This table gives calculated band gap and volume per atom for 10 crystals that contain oxygen. The method is MS2, and the calculations were done in VASP.

| crystal | structure | band gap (eV) | volume per atom (Å³) |
|---|---|---|---|
| BaWO3 | cubic perovskite | 0.0 | 13.128 |
| Hf2WSiO8 | P2 | 0.0 | 10.596 |
| Y3AlO | Pm-3m | 0.0 | 20.901 |
| BaPbO3 | cubic perovskite | 0.0 | 15.964 |
| WO3 | P4/nmm | 0.7 | 14.003 |
| Ge3SnO8 | Immm | 1.4 | 10.202 |
| Hf2TiPb3O9 | P4/mmm | 2.0 | 13.254 |
| YAlO3 | P3m1 | 3.2 | 12.007 |
| KAs4BrO6 | P6/mmm | 3.3 | 18.240 |
| SiO2 | C222_1 | 6.1 | 15.224 |

The volume per atom and the band gap show no clear relation in this table. Of the crystals listed, 3 contain tungsten. Their mean band gap is 0.2 eV, while the remaining crystals average 2.3 eV. Such calculations leave open whether every one of these crystals can be made. Some of them exist only on paper.